The maximum gap near the Fermi level, change in volume per atom and substitution energy shown here for 9 oxygen-doped crystals that contain nitrogen come from r2SCAN calculations run in the unnamed plane-wave code.

```
crystal      crystal structure                     defect  max. gap near the Fermi level (eV)  change in volume (%)  substitution energy (eV)
Y2ScAlN4                  R-3m  O-doped, cell of 32 atoms                                 0.7                −0.257                    −3.024
ScN                   P6_3/mmc  O-doped, cell of 32 atoms                                 1.0                −0.311                    −2.633
Ca3LiMgB3N6               R-3m  O-doped, cell of 28 atoms                                 1.3                 0.362                    −1.480
YSc3InN5                   R3m  O-doped, cell of 40 atoms                                 0.9                −0.291                    −2.954
MgGeN2                    R-3m  O-doped, cell of 28 atoms                                 2.9                 2.030                    −1.086
ScInN2                  Pmn2_1  O-doped, cell of 32 atoms                                 1.7                 0.682                    −2.383
AlN                zinc blende  O-doped, cell of 54 atoms                                 3.9                −0.099                    −0.501
Sc4InN5                   C2/m  O-doped, cell of 30 atoms                                 1.3                −0.231                    −2.623
SiGe5N8                     Cc  O-doped, cell of 28 atoms                                 2.8                 1.930                    −0.024
```

- There is a general tendency here: the maximum gap near the Fermi level is mostly larger where the substitution energy is higher.
- O-doped Ca3LiMgB3N6 doesn't follow this tendency: its substitution energy is higher than that of O-doped ScInN2 (−1.480 eV against −2.383 eV), yet its maximum gap near the Fermi level is smaller (1.3 eV against 1.7 eV).
- The maximum gap near the Fermi level ranges from 0.7 eV for O-doped Y2ScAlN4 up to 3.9 eV for O-doped AlN.
- The 5 crystals that contain scandium have a mean maximum gap near the Fermi level of 1.1 eV, the others one of 2.7 eV.

The defects are neutral, and their energies are for atoms exchanged with the pure elements.